**Calculated bulk modulus, volume per atom and Young's modulus of crystals that contain scandium**

In this section we turn to 11 crystals that contain scandium, whose bulk modulus, volume per atom and Young's modulus were calculated with MACE-MPA-0 using MACE 0.3.16 and are set out in the table below.

```
crystal,structure,bulk modulus (GPa),volume per atom (Å³),Young's modulus (GPa)
Y2Sc3N5,C2/m,189.6,12.890,346
Sc2TiPbO6,Pmn2_1,127.5,12.357,154
ScCrGa2,P4/mmm,75.2,16.576,103
Y2Sc5N7,Immm,184.5,12.539,345
NaScZr2O6,Fm-3m,157.3,14.231,183
RbScCuN2,P-4m2,54.2,19.321,41
ScTaO4,P2_1,203.5,11.196,243
Sc2TaNbO8,Pnc2,185.7,11.889,243
LiMg2Sc3In2,P-4m2,50.4,22.058,79
YSc4N5,C2/m,179.2,12.229,348
Sc2ZnSnO6,P-6m2,145.8,12.525,67
```

The volume per atom and the bulk modulus tend to run in opposite directions: where the volume per atom is larger, the bulk modulus is mostly lower. A departure from this tendency is seen for Y2Sc3N5 and Sc2TiPbO6. Of the two, Y2Sc3N5 has the larger volume per atom, 12.890 Å³ compared with 12.357 Å³, whereas its bulk modulus, 189.6 GPa, is higher than the 127.5 GPa of Sc2TiPbO6. A mean volume per atom of 12.440 Å³ is found for the 5 crystals that contain oxygen, and of 15.936 Å³ for the rest. The volumes per atom range from 11.196 Å³ for ScTaO4 up to 22.058 Å³ for LiMg2Sc3In2.